# The net spin moment per atom, surface energy and density of states near the Fermi level of films with (11-20) faces that contain palladium

This table gives calculated values of the net spin moment per atom, surface energy and density of states near the Fermi level for 6 films with (11-20) faces that contain palladium. The calculations were carried out with PBEsol in VASP.

```
crystal         crystal structure   film  net moment per atom (μB)  surface energy (J/m²)  DOS within 0.2 eV of the Fermi level (states/eV per atom)
MnPdTe2(11-20)              P-3m1  4.1 Å                       0.8                    0.4                                                       0.65
FePd(11-20)                  R-3m  5.3 Å                       1.6                    2.0                                                       0.88
CoNiPd(11-20)                P3m1  7.8 Å                       1.0                    2.1                                                       1.22
Co2NiPd(11-20)               R-3m  3.8 Å                       1.2                    2.4                                                       1.48
NiPd(11-20)                  R-3m  9.3 Å                       0.5                    2.1                                                       1.62
Ni2Pd(11-20)                P-3m1  5.2 Å                       0.6                    2.2                                                       1.88
```

A higher density of states near the Fermi level usually goes together with a higher surface energy in this table. Not every pair follows this rule. With 1.62 states/eV per atom against 1.48 states/eV per atom, NiPd(11-20) has a higher density of states near the Fermi level than Co2NiPd(11-20), but its surface energy is lower: 2.1 J/m² compared with 2.4 J/m².